## Crystals of space group P4/mmm: longitudinal speed of sound, formation energy, elastic constant C33 and Young's modulus

Here we look at 10 crystals of space group P4/mmm. For each one, the table gives the longitudinal speed of sound, formation energy, elastic constant C33 and Young's modulus, calculated with LDA using VASP 6.6.1.

```
crystal    longitudinal speed of sound (km/s)  formation energy (eV/atom)  C33 (GPa)  Young's modulus (GPa)
K2TaNbO6                                8.006                       -3.01      470.6                 322.49
Sr2ZrPbO6                               6.307                       -2.83      314.5                 204.99
NaInO                                   4.683                       -1.13      259.9                 104.01
K2TaNbS6                                6.048                       -1.13      191.8                 114.70
ScInN2                                  7.527                       -1.10      337.2                 318.21
K2TaNbSe6                               4.664                       -0.78      148.4                  83.98
Al2CoRu                                 7.145                       -0.66      361.2                 305.89
AlCuRh2                                 6.036                       -0.52      312.9                 244.87
Al5AgWMo                                6.308                       -0.10      298.6                 240.04
IrRu                                    6.348                       -0.03      642.0                 620.58
```

The highest longitudinal speed of sound belongs to K2TaNbO6 (8.006 km/s), and the lowest to K2TaNbSe6 (4.664 km/s). There is a tendency here: a higher longitudinal speed of sound usually goes along with a higher Young's modulus.

Sr2ZrPbO6 and AlCuRh2 go against this. With 6.307 km/s, Sr2ZrPbO6 has the higher longitudinal speed of sound (for AlCuRh2 it is 6.036 km/s), but the Young's modulus of Sr2ZrPbO6, 204.99 GPa, is lower than that of AlCuRh2, 244.87 GPa. Likewise, ScInN2 has a higher longitudinal speed of sound than IrRu (7.527 km/s and 6.348 km/s), and still its Young's modulus (318.21 GPa) is lower than that of IrRu (620.58 GPa). A similar longitudinal speed of sound does not mean a similar Young's modulus: Al5AgWMo and IrRu have 6.308 km/s and 6.348 km/s, but 240.04 GPa and 620.58 GPa. Look at the series K2TaNbO6 8.006 km/s, K2TaNbS6 6.048 km/s, K2TaNbSe6 4.664 km/s. Only one element is swapped, each time for the next one down its group, and the longitudinal speed of sound goes down every time.

One caution: these calculations can't show whether every crystal here can be made. Some are only known on paper.